# Gap between filled and empty levels, defect formation energy and maximum shift of a host atom of point defects in crystals that contain selenium

The table lists the gap between filled and empty levels, defect formation energy and maximum shift of a host atom of 16 point defects in crystals that contain selenium. All values were calculated with r2SCAN in the unnamed plane-wave code.

| crystal | crystal structure | defect | gap between filled and empty levels (eV) | defect formation energy (eV) | max. shift of a host atom (Å) |
|---|---|---|---|---|---|
| BeCd3Se2S2 | Cmm2 | Be interstitial, cell of 33 atoms | 1.319 | 2.06 | 2.81 |
| BaSc2Se4O12 | P-1 | Sc interstitial, cell of 39 atoms | 0.644 | -2.85 | 1.07 |
| Zn4SeS3 | P3m1 | S vacancy (site 3 of 3), cell of 31 atoms | 1.520 | 4.23 | 0.70 |
| Zn5Se2S3 | R3m | S vacancy (site 3 of 3), cell of 29 atoms | 1.726 | 4.11 | 0.65 |
| MgCdSe2 | R3m | Se vacancy (next to 3 Cd and 1 Mg), cell of 27 atoms | 2.098 | 3.13 | 0.63 |
| Hg2TeSe | P-4m2 | Hg-on-Se antisite, cell of 32 atoms | 0.000 | 1.92 | 0.29 |
| ScSbTe2Se | – | Se-on-Sb antisite, sheet, cell of 35 atoms | 0.000 | 1.68 | 0.26 |
| Pb7TeSeS5 | R3m | Cu interstitial, cell of 43 atoms | 0.000 | 1.27 | 0.25 |
| InCuSe2 | I-42d | Cu interstitial, cell of 33 atoms | 0.000 | 1.95 | 0.23 |
| Pb3TeSeS | P3m1 | Cu interstitial, cell of 25 atoms | 0.000 | 1.34 | 0.20 |
| NbCu3Se3S | R3m | S vacancy, cell of 31 atoms | 1.383 | 4.25 | 0.17 |
| Cd2SeS | P-4m2 | Se-on-Cd antisite, cell of 32 atoms | 1.052 | 3.25 | 0.15 |
| Zn3Cd4SeS6 | R3m | Se-on-S antisite (site 1 of 6), cell of 42 atoms | 1.226 | 0.26 | 0.11 |
| Zn2SeS | P-4m2 | S-on-Se antisite, cell of 32 atoms | 2.184 | -0.31 | 0.09 |
| Mg4Hg2Te3Se3 | P3m1 | Mg-on-Hg antisite (next to 4 Te), cell of 48 atoms | 0.231 | -1.82 | 0.05 |
| SnPb3Se4 | Pm-3m | Sn-on-Se antisite (next to 4 Pb and 2 Sn), cell of 32 atoms | 0.000 | 2.55 | 0.04 |

No clear relation between the maximum shift of a host atom and the defect formation energy is apparent in these data. At 2.81 Å, the maximum shift of a host atom of the Be interstitial in BeCd3Se2S2 is the largest in the set. The maximum shift of a host atom of the Sn-on-Se antisite in SnPb3Se4 is the smallest, at 0.04 Å. We consider neutral defects only. The energies assume that atoms are exchanged with the pure elements.